We ran RPBE calculations in Quantum ESPRESSO for 8 crystals of the CsCl type and report their Fermi velocity, lattice parameter a and density of states near the Fermi level in the following table.

| crystal | mean Fermi velocity (×10⁵ m/s) | a (Å) | DOS within 0.2 eV of the Fermi level (states/eV per atom) |
|---|---|---|---|
| InRh | 3.89 | 3.272 | 0.60 |
| NbRu | 3.08 | 3.187 | 1.66 |
| MgRh | 5.85 | 3.155 | 0.64 |
| GaRu | 4.63 | 3.047 | 0.94 |
| FeRh | 2.89 | 3.043 | 1.02 |
| AlRu | 5.36 | 3.019 | 0.83 |
| AlRh | 5.41 | 3.014 | 0.29 |
| CoRu | 2.99 | 2.949 | 1.96 |

As a rule, the density of states near the Fermi level tends to be lower where the Fermi velocity is higher. An example that does not fit is AlRu, whose Fermi velocity (5.36 ×10⁵ m/s) is higher than that of InRh (3.89 ×10⁵ m/s), although its density of states near the Fermi level (0.83 states/eV per atom) is higher than that of InRh (0.60 states/eV per atom). The density of states near the Fermi level ranges from 0.29 states/eV per atom for AlRh to 1.96 states/eV per atom for CoRu. Splitting the table helps here: 4 crystals contain ruthenium, with a mean density of states near the Fermi level of 1.35 states/eV per atom, while the other crystals average 0.64 states/eV per atom.